# Calculated band gaps for crystals that contain oxygen

We calculate the band gaps of 18 crystals that contain oxygen with revTPSS, running VASP, and collect the results in this table. All structures use geometries that PBE relaxed beforehand. Unlike the other columns, the mean atomic mass follows from the formula rather than from the calculations.

| crystal | structure | band gap (eV) | mean atomic mass (u) |
|---|---|---|---|
| VCrO4 | I4_1md | 0.0 | 28 |
| LaScO3 | P3m1 | 3.6 | 46 |
| AlInO3 | cubic perovskite | 0.0 | 38 |
| Ba2NbSnO6 | P4/mmm | 0.0 | 58 |
| Al2GaInO6 | Cm | 2.6 | 33 |
| CdCuO2 | P4/mmm | 0.0 | 52 |
| Fe3NiO4 | Pm-3m | 0.0 | 36 |
| Sr2WO5 | Pnma | 2.8 | 55 |
| Ba2TaBiO6 | C2/m | 2.5 | 76 |
| HfTi2GeO8 | Pmmm | 1.7 | 40 |
| In6IrSi2O8 | Fm-3m | 0.0 | 63 |
| NbAlO4 | P2_1/c | 1.7 | 31 |
| AlGaO3 | cubic perovskite | 0.0 | 29 |
| TaBiO4 | P-4m2 | 1.1 | 76 |
| ZrSnPb2O6 | P4/mmm | 2.3 | 72 |
| Ba4ZrHf2SnO12 | I4/mmm | 3.8 | 65 |
| SiO2 | Ima2 | 5.9 | 20 |
| LiTaO3 | R-3c | 3.3 | 47 |

Knowing the band gap of a crystal here tells little about its mean atomic mass.